The table below gives the density of states near the Fermi level and work function of 13 films with (10-10) faces, which I calculated with revPBE in SIESTA. All structures used here had first been relaxed with PBEsol.

```
crystal         crystal structure                    film  DOS within 0.2 eV of the Fermi level (states/eV per atom)  work function (eV)
Mg5In(10-10)                P-62m                  19.2 Å                                                      0.413               2.846
Nb2N(10-10)                 P-31m                   9.1 Å                                                      0.709               3.188
ZrN(10-10)              NiAs type                   8.2 Å                                                      0.367               3.294
Ti3CN2(10-10)               P-3m1                   7.8 Å                                                      0.404               3.427
Ta2NbC3(10-10)              P-3m1                   8.2 Å                                                      0.338               3.822
TaN(10-10)                      –  8 Å, Ta at the surface                                                      0.366               3.874
AlCo(10-10)                  R-3m                   5.4 Å                                                      0.853               3.933
HfTa2C3(10-10)              P-3m1                   8.3 Å                                                      0.342               3.995
AlCu(10-10)                  R-3m                   6.4 Å                                                      0.315               4.043
IrMo(10-10)                  R-3m                   3.9 Å                                                      1.058               4.111
CrTe(10-10)             NiAs type                  14.0 Å                                                      0.541               4.291
Pd2Si(10-10)                P-62m                  16.8 Å                                                      0.229               4.439
AuPd(10-10)                  R-3m                   4.1 Å                                                      0.940               5.157
```

- The density of states near the Fermi level is highest for IrMo(10-10) and lowest for Pd2Si(10-10).
- There is no evident tendency linking density of states near the Fermi level and work function among these entries.
- I find a mean density of states near the Fermi level of 0.349 states/eV per atom for the 3 crystals that contain tantalum and of 0.583 states/eV per atom for the remainder.